The table below lists the elastic constant C33 and Debye temperature of 9 crystals that contain silver, all of which I calculated with SevenNet-l3i5 in SevenNet.

```
crystal      structure  C33 (GPa)  elastic Debye temperature (K)
Ag3Bi2SbS6       P-3m1         68                            179
AgReO4          I4_1/a         50                            107
Ag2Au7           P-31m        136                            121
LiTaNbAgO6          R3        167                            332
TiAg3         P6_3/mmc        173                            221
Zr4Ti4Ag3Au       I4mm        168                            253
Ag3Bi2SbTe6      P-3m1         62                            161
TaNbAg2O6          R-3        238                            401
LaTiAgO4          I4mm        152                            338
```

As far as I can see, the Debye temperature tends to be higher where the elastic constant C33 is higher, with some exceptions. I noticed at least one case that does not fit. With 173 GPa, the elastic constant C33 of TiAg3 is higher than the 152 GPa of LaTiAgO4, but the Debye temperature of TiAg3 is lower, at 221 K against 338 K. Of all the crystals in the table, TaNbAg2O6 has the highest elastic constant C33 (238 GPa) and AgReO4 the lowest (50 GPa).